**Computed maximum atomic spin moment, substitution energy and distance to the site's neighbours for a set of point defects in crystals that contain zinc**

The following table holds the maximum atomic spin moment, substitution energy and distance to the site's neighbours of 13 point defects in crystals that contain zinc. The values come from calculations in VASP 6.6.1 with PBE.

```
crystal,crystal structure,defect,max. spin moment of an atom (μB),substitution energy (eV),mean distance to neighbours (Å)
Mg4ZnO5,R-3m,"Ag-doped, cell of 40 atoms",0.365,6.393,2.2682
MgZnO2,P-4m2,"Cu-doped, +2% biaxial strain in the (001) plane, cell of 32 atoms",0.578,4.893,2.0113
Ba2ZnMoO6,Fm-3m,"N-doped, cell of 40 atoms",0.263,4.847,1.9277
Zn3Cd2O5,Cm,"N-doped, cell of 30 atoms",0.413,4.458,2.1036
ZnCdO2,R3m,"As-doped, cell of 28 atoms",0.291,4.339,2.5029
ZnSiN2,P3m1,"Sb-doped, +1.2% biaxial strain in the (0001) plane, cell of 36 atoms",0.152,3.812,1.9747
Zn2SiO4,I-42d,"B-doped, cell of 28 atoms",0.154,3.635,1.4934
ZnGeN2,R3m,"Ag-doped, cell of 28 atoms",0.162,3.142,2.1906
MgZn3O4,Amm2,"Cu-doped, cell of 32 atoms",0.571,2.498,2.0191
Zn5CdO6,Pmm2,"Cu-doped, cell of 24 atoms",0.582,2.399,1.9999
ZnAl2Se4,I-4,"Ge-doped, cell of 35 atoms",0.151,2.335,2.5711
Li6ZnO4,P4_2/nmc,"Cu-doped, cell of 44 atoms",0.561,2.285,2.0068
MgZnSe2,R3m,"Ga-doped, cell of 28 atoms",0.223,1.125,2.6067
```

Within this table, knowing the maximum atomic spin moment of a crystal does not indicate its substitution energy. A mean maximum atomic spin moment of 0.420 μB is found for the 9 crystals that contain oxygen, compared with 0.172 μB for the rest. A similar maximum atomic spin moment does not imply a similar substitution energy: Cu-doped MgZnO2 has 0.578 μB and 4.893 eV, Cu-doped Zn5CdO6 has 0.582 μB and 2.399 eV. Defect energies are given for neutral defects, with atoms exchanged with the pure elements.